Results for point defects in crystals that contain titanium: outward shift of the neighbours, maximum atomic spin moment and density of states near the Fermi level

Calculations with PBEsol in the unnamed plane-wave code yield the outward shift of the neighbours, maximum atomic spin moment and density of states near the Fermi level for 6 point defects in crystals that contain titanium. These values make up the table.

| crystal | crystal structure | defect | mean outward shift of neighbours (Å) | max. spin moment of an atom (μB) | DOS within 0.4 eV of the Fermi level (states/eV per atom) |
|---|---|---|---|---|---|
| Ti2MnFeO6 | R3 | Ti vacancy (site 2 of 2), cell of 39 atoms | 0.2 | 3.5 | 0.480 |
| TiFeO3 | R-3 | Fe vacancy, cell of 39 atoms | 0.1 | 3.4 | 0.365 |
| HfTi2WO8 | Cmm2 | Hf-on-Ti antisite (site 1 of 2), cell of 24 atoms | 0.1 | 0.3 | 0.404 |
| TiCoF6 | Fm-3m | F vacancy, cell of 31 atoms | 0.1 | 2.5 | 0.447 |
| TiBe3 | R-3m | Ti vacancy (16-fold site), cell of 35 atoms | 0.0 | 0.4 | 0.541 |
| TiCdNi | P-62m | Ti vacancy, cell of 26 atoms | 0.0 | 0.1 | 0.985 |

Among these crystals, the Ti vacancy in Ti2MnFeO6 reaches the largest maximum atomic spin moment. The crystal with the smallest maximum atomic spin moment is the Ti vacancy in TiCdNi. Where the outward shift of the neighbours is larger, the maximum atomic spin moment is usually larger too.

The tendency does not hold for the Hf-on-Ti antisite in HfTi2WO8 and the Ti vacancy in TiBe3. Although the outward shift of the neighbours is larger for the Hf-on-Ti antisite in HfTi2WO8, at 0.1 Å compared with 0.0 Å, its maximum atomic spin moment of 0.3 μB is smaller than the 0.4 μB of the Ti vacancy in TiBe3. Of the crystals in the table, 3 contain oxygen. Their maximum atomic spin moment averages 2.4 μB, against 1.0 μB for the others.